Point defects in crystals that contain tellurium: calculated distance to the site's neighbours, maximum gap near the Fermi level and change in volume per atom

The table below lists the distance to the site's neighbours, maximum gap near the Fermi level and change in volume per atom of 8 point defects in crystals that contain tellurium, all of which were calculated with r2SCAN+D3(BJ) in the unnamed code.

| crystal | crystal structure | defect | mean distance to neighbours (Å) | max. gap near the Fermi level (eV) | change in volume (%) |
|---|---|---|---|---|---|
| Bi3SbTe5Se | R3m | S-doped, cell of 40 atoms | 2.77 | 0.6 | -0.4 |
| Sb2TeSe2 | R3m | Bi-doped, cell of 35 atoms | 2.95 | 0.5 | 0.6 |
| Sb2Te2Se | R-3m | Cl-doped, cell of 35 atoms | 2.99 | 0.3 | -0.1 |
| BiSb3Te6 | P1 | Cl-doped, cell of 30 atoms | 3.22 | 0.3 | -0.4 |
| W4Te3S5 | Cm | V-doped, cell of 24 atoms | 2.42 | 0.6 | -0.9 |
| Sb2Te3 | R-3m | Ag-doped, cell of 35 atoms | 3.02 | 0.5 | -2.1 |
| BeTe | zinc blende | 12.5% S | 2.22 | 2.2 | -4.8 |
| BiTeF | P6_3mc | Sb-doped, cell of 24 atoms | 2.97 | 0.9 | -2.3 |

At the upper end of the change in volume per atom values stands Bi-doped Sb2TeSe2 with 0.6 %, and at the lower end stands BeTe with 12.5% S with -4.8 %. A general tendency emerges from the data, in that a smaller change in volume per atom is usually found in crystals with a larger maximum gap near the Fermi level.

Not all crystals follow the trend, as S-doped Bi3SbTe5Se and Ag-doped Sb2Te3 show. The maximum gap near the Fermi level is larger for S-doped Bi3SbTe5Se (0.6 eV versus 0.5 eV), but the change in volume per atom of S-doped Bi3SbTe5Se, -0.4 %, is larger than that of Ag-doped Sb2Te3, -2.1 %. In the results for Bi-doped Sb2TeSe2 and Cl-doped BiSb3Te6, the expected ordering is broken once more, as the change in volume per atom of Bi-doped Sb2TeSe2, 0.6 %, is larger than the -0.4 % of Cl-doped BiSb3Te6, even though Bi-doped Sb2TeSe2 has the larger maximum gap near the Fermi level, with 0.5 eV compared with 0.3 eV. Averaged over the 5 crystals that contain antimony, the change in volume per atom comes to -0.5 %, compared with -2.7 % for the others.